## Young's modulus, formation energy and transverse speed of sound computed for crystals that contain nickel

UPET was used to calculate Young's modulus, formation energy and transverse speed of sound at the PET-OMat-S level for 15 crystals that contain nickel, and the table reports the values obtained.

| crystal | Young's modulus (GPa) | formation energy (eV/atom) | transverse speed of sound (km/s) |
|---|---|---|---|
| Ni2BiBr (P-4m2) | 30.21 | 0.214 | 1.18 |
| NiRu5 (Pmn2_1) | 382.15 | 0.070 | 3.59 |
| CoNiCu (P3m1) | 198.57 | 0.054 | 2.89 |
| InNiAgPd (P3m1) | 71.92 | 0.029 | 1.64 |
| NiMo (P4/mmm) | 237.26 | 0.009 | 3.02 |
| Fe2CoNi (Cmmm) | 145.70 | -0.004 | 2.53 |
| Co3Ni4Pt (P2/m) | 243.40 | -0.034 | 2.94 |
| Mn2Al4NiHg (Pmmm) | 124.58 | -0.162 | 2.61 |
| ZnNi (P4/mmm) | 160.03 | -0.254 | 2.66 |
| NiPtGe (Pmn2_1) | 71.75 | -0.302 | 1.42 |
| Ni3PdGe4 (Pm) | 128.98 | -0.314 | 2.42 |
| CoNiRu2Si8 (Cm) | 149.12 | -0.404 | 3.20 |
| Al5CoNi3Ru (Amm2) | 194.43 | -0.653 | 3.42 |
| Al4Ni3Pt (Cmmm) | 157.01 | -0.725 | 2.74 |
| Hf3Co4Ni2Si6 (C2/m) | 220.58 | -0.743 | 3.12 |

In general, where the transverse speed of sound is higher, the Young's modulus is higher too. CoNiRu2Si8 and CoNiCu deviate from this tendency. CoNiRu2Si8 has the higher transverse speed of sound of the two (3.20 km/s against 2.89 km/s), yet its Young's modulus is lower than that of CoNiCu (149.12 GPa against 198.57 GPa). Transverse speed of sound ranges from 1.18 km/s for Ni2BiBr to 3.59 km/s for NiRu5. Mean transverse speed of sound: 3.40 km/s for the 3 crystals that contain ruthenium, 2.43 km/s for the remaining crystals.